This memo covers 8 crystals of space group Pmmm. Their bulk modulus, effective electron mass and formation energy come from PBE calculations run in VASP and are given in the table that follows.

| crystal | bulk modulus (GPa) | electron mass (mₑ) | formation energy (eV/atom) |
|---|---|---|---|
| ScAlIn2N4 | 186.52 | 0.137 | -0.462 |
| Y2ScInN4 | 162.41 | 0.199 | -1.214 |
| ZrGeO4 | 187.98 | 0.262 | -2.402 |
| NaLi3H4 | 31.76 | 0.377 | -0.318 |
| BaSrZrTiO6 | 157.71 | 0.639 | -3.206 |
| CsGeI2Cl | 17.91 | 0.773 | -1.036 |
| CsSnI2Cl | 15.44 | 0.780 | -1.167 |
| CsPbI2Cl | 14.81 | 0.785 | -1.248 |

Of the crystals listed, ZrGeO4 has the highest bulk modulus (187.98 GPa) and CsPbI2Cl has the lowest bulk modulus (14.81 GPa). In most rows, a larger effective electron mass is paired with a lower bulk modulus. Treat this as a tendency, not a rule. A counterexample: ZrGeO4 (effective electron mass 0.262 mₑ, bulk modulus 187.98 GPa) and ScAlIn2N4 (effective electron mass 0.137 mₑ, bulk modulus 186.52 GPa). The effective electron mass of ZrGeO4 is larger, yet its bulk modulus is higher. For the 3 crystals that contain chlorine, the mean bulk modulus comes to 16.05 GPa. For all others it comes to 145.28 GPa. A clean group trend appears in CsGeI2Cl 17.91 GPa, CsSnI2Cl 15.44 GPa, CsPbI2Cl 14.81 GPa: as one element moves down its group, the bulk modulus falls step by step.